For 14 crystals that contain gold, the density and volume per atom were calculated with PET-MAD-S 1.6, using UPET 0.3.1. The results are given in the following table. The column for mean atomic mass is obtained from the formula of each crystal and not from the calculations.

```
crystal	mean atomic mass (u)	density (g/cm³)	volume per atom (Å³)
NaAuF4 (I4/mcm)	49.33	5.973	13.71
AgAuF4 (I4/mcm)	63.47	7.121	14.80
ScInAu2S4 (P222_1)	85.24	5.871	24.11
Ca2AuSb (Heusler)	99.72	6.327	26.17
Cu3AuSn4 (C2/m)	107.81	9.061	19.76
In5Ni2AuPd2 (Pm)	110.13	9.850	18.57
Zr3Au (Pm-3n)	117.66	9.317	20.97
AuTe2I (Pmma)	144.77	7.557	31.81
LiAu3 (I4/mmm)	149.46	14.948	16.60
In2Au3 (P-3m1)	164.11	12.784	21.32
La2AgAu4Pb (R-3m)	172.60	12.338	23.23
LuZrAu3Pt (Cm)	175.36	15.357	18.96
Au3Sn (Imm2)	177.41	15.197	19.38
AuPtSnBi (P3m1)	179.94	12.850	23.25
```

Of all entries, AuTe2I has the largest volume per atom (31.81 Å³) and NaAuF4 the smallest (13.71 Å³). No clear connection between the mean atomic mass and the volume per atom is apparent in these data. The calculations do not establish that every one of these crystals can be produced. Some of them exist only on paper.